For 9 single layers, the mean nearest-neighbour distance and ionisation energy listed here were calculated with PBEsol, using VASP 6.6.1.

| crystal | mean nearest-neighbour distance (Å) | ionisation energy (eV) |
|---|---|---|
| LaCl3 | 2.773 | 8.25 |
| SrSbSe3 | 2.641 | 5.95 |
| ScAlCl6 | 2.346 | 7.99 |
| In2S3 | 2.472 | 5.89 |
| MoCl3 | 2.382 | 5.22 |
| Bi4Te5Se | 3.054 | 5.39 |
| SrIF | 2.786 | 6.74 |
| HfSe3 | 2.543 | 5.18 |
| LuYCl6 | 2.572 | 8.31 |

- Across the table, the ionisation energy is highest for LuYCl6 (8.31 eV) and lowest for HfSe3 (5.18 eV).
- No clear connection between the ionisation energy and the mean nearest-neighbour distance appears in these data.
- On average, the ionisation energy is 7.44 eV for the 4 crystals that contain chlorine, against 5.83 eV for the rest.